## Niobium-doped crystals: maximum atomic spin moment and gap between filled and empty levels

Here are 6 niobium-doped crystals with their maximum atomic spin moment and gap between filled and empty levels. The values come from PBE calculations run in Quantum ESPRESSO.

\begin{tabular}{lrrrr}
\hline
crystal & crystal structure & defect & max. spin moment of an atom (μB) & gap between filled and empty levels (eV) \\
\hline
MgZnW2O8 & P2 & Nb-doped, cell of 24 atoms & 0.1 & 0.000 \\
Na2WO4 & spinel & Nb-doped, cell of 28 atoms & 0.2 & 0.000 \\
Li2ZrTeO6 & R3 & Nb-doped, cell of 40 atoms & 0.1 & 0.000 \\
Na6Sn2S7 & C2/c & Nb-doped, cell of 30 atoms & 0.3 & 0.133 \\
ZrO2 & P2\_1/c & Nb-doped, cell of 24 atoms & 0.4 & 0.168 \\
Si3GeO8 & Cmmm & Nb-doped, cell of 48 atoms & 0.5 & 0.851 \\
\hline
\end{tabular}

Going up in gap between filled and empty levels, the maximum atomic spin moment mostly goes up as well: a larger gap between filled and empty levels tends to come with a larger maximum atomic spin moment.